Here 7 films with (110) faces appear with their electron affinity and band gap, each computed with PBE+rVV10L using VASP. The structures come from a prior relaxation with PBEsol.

```
crystal        crystal structure    film  electron affinity (eV)  band gap (eV)
BeSe(110)            zinc blende   9.1 Å                     3.8            2.1
BaTe(110)              rock salt  12.3 Å                     2.7            1.2
Pb2SeS(110)               P4/mmm  12.0 Å                     3.4            1.0
Pb3Te2Se(110)             I4/mmm  12.7 Å                     3.6            0.9
InAlN2(110)                I-42d   5.0 Å                     4.4            0.7
CoSbO4(110)                 Imma   4.2 Å                     5.2            0.5
ScN(110)               rock salt   9.5 Å                     3.0            0.4
```

Knowing the electron affinity tells us little about the band gap here.